For 10 crystals that contain ruthenium I ran revPBE calculations in the unnamed plane-wave code to get the mean nearest-neighbour distance and formation energy. The values are in the table. The mean atomic mass is fixed by the formula, so it is not part of the calculated results.

<table>
<tr><th>crystal</th><th>structure</th><th>mean nearest-neighbour distance (Å)</th><th>mean atomic mass (u)</th><th>formation energy (eV/atom)</th></tr>
<tr><td>KLaRuO4</td><td>I4mm</td><td>2.1261</td><td>49.0</td><td>-1.765</td></tr>
<tr><td>AlRuO3</td><td>cubic perovskite</td><td>2.0205</td><td>35.2</td><td>-0.914</td></tr>
<tr><td>Lu2Ru3Si5</td><td>Ibam</td><td>2.5112</td><td>79.4</td><td>-0.781</td></tr>
<tr><td>Sc2Ni3Ru3C2</td><td>P-4m2</td><td>2.1486</td><td>59.3</td><td>-0.299</td></tr>
<tr><td>Sc2Co3Ru3C2</td><td>P-4m2</td><td>2.1310</td><td>59.4</td><td>-0.286</td></tr>
<tr><td>Sc2Pd3Ru3C2</td><td>P-4m2</td><td>2.2371</td><td>73.6</td><td>-0.269</td></tr>
<tr><td>RuSi2</td><td>fluorite</td><td>2.4667</td><td>52.4</td><td>-0.223</td></tr>
<tr><td>Sc2Fe3Ru3C2</td><td>P-4m2</td><td>2.1380</td><td>58.5</td><td>-0.212</td></tr>
<tr><td>Sc2Cu3Ru3C2</td><td>P-4m2</td><td>2.1715</td><td>60.8</td><td>-0.085</td></tr>
<tr><td>NbRuMo</td><td>P3m1</td><td>2.7264</td><td>96.6</td><td>0.040</td></tr>
</table>

The mean nearest-neighbour distance of NbRuMo, 2.7264 Å, is the largest mean nearest-neighbour distance here, while that of AlRuO3, 2.0205 Å, is the smallest mean nearest-neighbour distance. The mean nearest-neighbour distance and the mean atomic mass tend to rise together in this table, although a few rows break the pattern. Compare RuSi2 and Sc2Co3Ru3C2. The mean nearest-neighbour distance of RuSi2 is larger (2.4667 Å against 2.1310 Å), and still its mean atomic mass is lower (52.4 u against 59.4 u).